## Fermi velocity and density of states near the Fermi level across crystals with the bcc structure

We calculated the Fermi velocity and density of states near the Fermi level for 15 crystals with the bcc structure, using LDA in Elk 10.4.9, and collected the results in the table that follows. All crystal structures had been relaxed with PBEsol before these calculations were run.

```
crystal  mean Fermi velocity (×10⁵ m/s)  DOS within 0.2 eV of the Fermi level (states/eV per atom)
Pt                                  6.8                                                       0.96
Al                                 16.5                                                       0.42
Ag                                 13.8                                                       0.28
Li                                  8.2                                                       0.49
Rb                                  7.2                                                       0.90
K                                   8.3                                                       0.74
Pb                                 13.4                                                       0.58
Ir                                  2.9                                                       2.51
Cr                                  5.4                                                       0.70
Cu                                 10.9                                                       0.31
W                                   8.3                                                       0.47
Ta                                  6.1                                                       1.32
Fe                                  4.1                                                       0.99
Cs                                  5.3                                                       1.28
Co                                  3.0                                                       1.57
```

Ir comes out with the highest density of states near the Fermi level in the table, 2.51 states/eV per atom, while Ag has the lowest, 0.28 states/eV per atom. If you sort by density of states near the Fermi level, the Fermi velocities tend to drop as you go, so a higher density of states near the Fermi level mostly goes with a lower Fermi velocity. Compare Pt with Cr. The density of states near the Fermi level is higher for Pt (0.96 states/eV per atom against 0.70 states/eV per atom), but the Fermi velocity of Pt is higher (6.8 ×10⁵ m/s against 5.4 ×10⁵ m/s).